## Calculated density, mean nearest-neighbour distance, formation energy and maximum atomic spin moment of crystals that contain vanadium

The table lists density, mean nearest-neighbour distance, formation energy and maximum atomic spin moment for 14 crystals that contain vanadium, all calculated with PBEsol in the unnamed code.

\begin{tabular}{lrrrrr}
\hline
crystal & structure & density (g/cm³) & mean nearest-neighbour distance (Å) & formation energy (eV/atom) & max. spin moment of an atom (μB) \\
\hline
VMnAg5 & Cm & 9.528 & 2.80 & 0.30 & 3.927 \\
ErVC2 & R-3m & 9.048 & 2.18 & -0.27 & 2.733 \\
VAgSe2 & R-3m & 6.948 & 2.62 & -0.33 & 1.755 \\
V3GeS8 & Immm & 3.756 & 2.27 & -0.64 & 0.473 \\
ZrVN2Cl & I-4m2 & 4.537 & 2.04 & -0.94 & 1.212 \\
VPF & Cmmm & 3.950 & 2.11 & -1.17 & 1.592 \\
CsVBr3 & P6\_3/mmc & 4.578 & 2.83 & -1.37 & 2.472 \\
Hf2TiVN4 & I4/mmm & 10.255 & 2.17 & -1.65 & 1.028 \\
Na6VWO8 & P2 & 4.484 & 2.03 & -2.02 & 0.667 \\
LiV2O5 & Pmmn & 3.416 & 1.77 & -2.37 & 0.346 \\
VO2 & Pbca & 4.614 & 1.83 & -2.42 & 0.863 \\
NbVO4 & P2\_1/c & 5.330 & 1.97 & -2.56 & 1.296 \\
ZrVO4 & Pmc2\_1 & 3.275 & 1.87 & -2.80 & 0.724 \\
Ti3VO8 & Immm & 4.393 & 1.92 & -2.92 & 0.715 \\
\hline
\end{tabular}

Of the crystals in the table, CsVBr3 has the largest mean nearest-neighbour distance, 2.83 Å, and LiV2O5 the smallest mean nearest-neighbour distance, 1.77 Å. On the whole, the crystals with a higher formation energy are also those with a larger mean nearest-neighbour distance, with some exceptions. Against the trend, the mean nearest-neighbour distance of ErVC2 (2.18 Å) is smaller than that of CsVBr3 (2.83 Å), even though the formation energy of ErVC2 is higher, -0.27 eV/atom against -1.37 eV/atom.